This table holds calculated density and mean nearest-neighbour distance for 9 crystals that contain aluminium. The method was r2SCAN, run in the unnamed plane-wave code. The mean atomic mass comes from the formula alone. No calculation is needed for it.

```
crystal       structure  density (g/cm³)  mean nearest-neighbour distance (Å)  mean atomic mass (u)
AlIn2Sb2As         P3m1             5.15                                 2.64                 95.84
Ta2Al3Pt       P6_3/mmc            11.47                                 2.63                106.32
TaAlNi2         Heusler            10.33                                 2.57                 81.33
GaAlAs2             R3m             4.48                                 2.46                 61.64
Sc2AlN3            C2/c             4.22                                 2.13                 26.49
Sr2AlGaSi2H2         Pm             3.62                                 2.10                 41.27
YAlBi2O6         P4/mmm             7.86                                 2.10                 62.98
Ti3AlN4            R-3m             5.10                                 2.07                 28.33
AlGaO3              R-3             5.30                                 1.88                 28.94
```

Ta2Al3Pt has the highest density in the table, at 11.47 g/cm³. Sr2AlGaSi2H2 has the lowest, at 3.62 g/cm³. The density tends to follow the mean atomic mass. It is mostly higher where the mean atomic mass is higher. Check AlIn2Sb2As and YAlBi2O6 for yourself. AlIn2Sb2As has the higher mean atomic mass (95.84 u, against 62.98 u for YAlBi2O6), yet its density (5.15 g/cm³) is lower than that of YAlBi2O6 (7.86 g/cm³). The heavier atoms belong to AlIn2Sb2As. So does the lower density. More room per atom explains this: 30.9 Å³ for AlIn2Sb2As, 13.3 Å³ for YAlBi2O6. Density equals mean atomic mass over volume per atom. The crystals that contain gallium number 3. They have a mean density of 4.47 g/cm³. For the rest it is 7.36 g/cm³.